Listed are 9 crystals of three elements with their effective electron mass, effective hole mass and minimum direct gap, as calculated with PBEsol in GPAW 26.7.0. The calculations use structures relaxed earlier with PBE.

\begin{tabular}{lrrrr}
\hline
crystal & structure & electron mass (mₑ) & hole mass (mₑ) & minimum direct gap (eV) \\
\hline
Sc3InO6 & Cm & 0.6 & 2.665 & 3.4 \\
HfTiO4 & I-4m2 & 0.8 & 2.583 & 2.5 \\
CsMgCl3 & P6\_3/mmc & 0.4 & 2.275 & 5.0 \\
InCu7O4 & C2/m & 0.2 & 1.410 & 0.6 \\
TlReS4 & I4\_1/amd & 0.7 & 0.773 & 1.1 \\
LiVS3 & R3c & 1.2 & 0.654 & 0.6 \\
LiBS2 & I-42d & 0.4 & 0.479 & 2.3 \\
Zn3CdTe4 & P3m1 & 0.1 & 0.200 & 0.7 \\
CsGeI3 & P4/mbm & 0.1 & 0.071 & 0.6 \\
\hline
\end{tabular}

In most cases the effective hole mass is larger where the minimum direct gap is larger. Although the minimum direct gap of LiBS2 is larger than that of InCu7O4 (2.3 eV against 0.6 eV), its effective hole mass is smaller (0.479 mₑ against 1.410 mₑ).